Films with (001) faces that contain carbon and their density of states near the Fermi level and work function

Below are the density of states near the Fermi level and work function of 10 films with (001) faces that contain carbon. All values come from PBEsol calculations run in Quantum ESPRESSO 7.5. Before these calculations, all structures were relaxed with PBE.

| crystal | crystal structure | film | DOS within 0.2 eV of the Fermi level (states/eV per atom) | work function (eV) |
|---|---|---|---|---|
| TiC(001) | rock salt | 13.0 Å | 0.15 | 4.6 |
| HfC(001) | – | 9 Å, Hf at the surface | 0.16 | 4.1 |
| ZrHfC2(001) | – | 9 Å, Zr at the surface | 0.16 | 3.9 |
| HfNbC2(001) | – | 9 Å, Nb at the surface | 0.21 | 4.0 |
| CaC2(001) | Cmcm | 11.9 Å | 0.24 | 2.5 |
| Hf2Nb3C5(001) | – | 11 Å, Hf at the surface | 0.31 | 3.4 |
| NbC(001) | rock salt | 17.9 Å | 0.39 | 3.8 |
| HfTi2CN2(001) | Immm | 13.9 Å | 0.40 | 3.3 |
| Ti2Nb3C5(001) | – | 11 Å, Ti at the surface | 0.42 | 4.0 |
| Nb3Mo2C5(001) | – | 11 Å, Mo at the surface | 0.52 | 4.4 |

The highest density of states near the Fermi level in the table belongs to Nb3Mo2C5(001), at 0.52 states/eV per atom, and the lowest to TiC(001), at 0.15 states/eV per atom. As far as this table goes, knowing the density of states near the Fermi level says little about the work function. The 5 crystals that contain niobium have a mean density of states near the Fermi level of 0.37 states/eV per atom, and the others one of 0.22 states/eV per atom.